Calculations with PBE+U in VASP 6.6.1 gave the maximum atomic spin moment, formation energy and volume per atom of the 10 crystals that contain oxygen shown below.

```
crystal	structure	max. spin moment of an atom (μB)	formation energy (eV/atom)	volume per atom (Å³)
RbFeAg2O3	Pnma	4.13	-0.98	16.27
CoIrPb3O6	R-3c	2.64	-1.24	14.93
Mn2Pb4Bi2O13	Imm2	3.23	-1.53	14.58
FeAg2SiO4	Pc	3.72	-1.70	13.81
Sr3InCoO6	R-3c	0.00	-2.51	13.76
Ca4ScV2O9	Fmm2	1.45	-3.09	12.80
La2MnFeO6	P2_1/c	4.23	-2.93	12.59
Na2Cr3SbO8	R-3m	2.99	-2.21	12.23
V5MnO9F3	Amm2	4.52	-2.59	11.38
V4Fe2O9F3	P1	4.30	-2.40	11.09
```

Where the formation energy is higher, the volume per atom is mostly larger too. An exception is V4Fe2O9F3. With a higher formation energy than Ca4ScV2O9 (-2.40 eV/atom and -3.09 eV/atom), it has the smaller volume per atom (11.09 Å³ and 12.80 Å³). The same holds for Na2Cr3SbO8 relative to Sr3InCoO6. At -2.21 eV/atom, its formation energy is higher than the -2.51 eV/atom of Sr3InCoO6, yet its volume per atom, 12.23 Å³, is smaller than the 13.76 Å³ of Sr3InCoO6.